The table below lists the electron affinity, ionisation energy and band gap of 10 films that contain antimony, all calculated with r2SCAN in VASP 6.6.1. The geometries were relaxed first, using PBEsol, and then kept fixed for these calculations.

```
crystal           crystal structure    film  electron affinity (eV)  ionisation energy (eV)  band gap (eV)
Sb2AsS2(110)                   C2/m  14.7 Å                     4.8                     5.2            0.4
LiSbTe2(100)                P-42_1m  14.6 Å                     4.3                     5.0            0.7
BiSbTe2S(010)                    Pm  14.7 Å                     4.3                     5.0            0.7
Na3Sb(0001)                P6_3/mmc   4.7 Å                     1.8                     2.8            1.0
InBSbN(11-20)                  P3m1   3.6 Å                     3.6                     4.6            1.0
In2BSb3(100)                   Imm2   4.2 Å                     3.8                     4.9            1.1
AlInB2Sb4(010)                   Cm   4.0 Å                     4.1                     5.3            1.2
AlB2Sb2As(11-20)               P3m1   3.8 Å                     4.0                     5.3            1.3
SrZn2Sb2(11-20)               P-3m1   4.5 Å                     2.9                     4.4            1.5
CaMg2Sb2(0001)                P-3m1  14.9 Å                     2.5                     4.0            1.5
```

Crystals with a higher ionisation energy mostly also have a larger electron affinity. This does not hold for AlB2Sb2As(11-20) and LiSbTe2(100), though: the ionisation energy of AlB2Sb2As(11-20) is higher (5.3 eV compared with 5.0 eV), yet its electron affinity is smaller than that of LiSbTe2(100) (4.0 eV compared with 4.3 eV).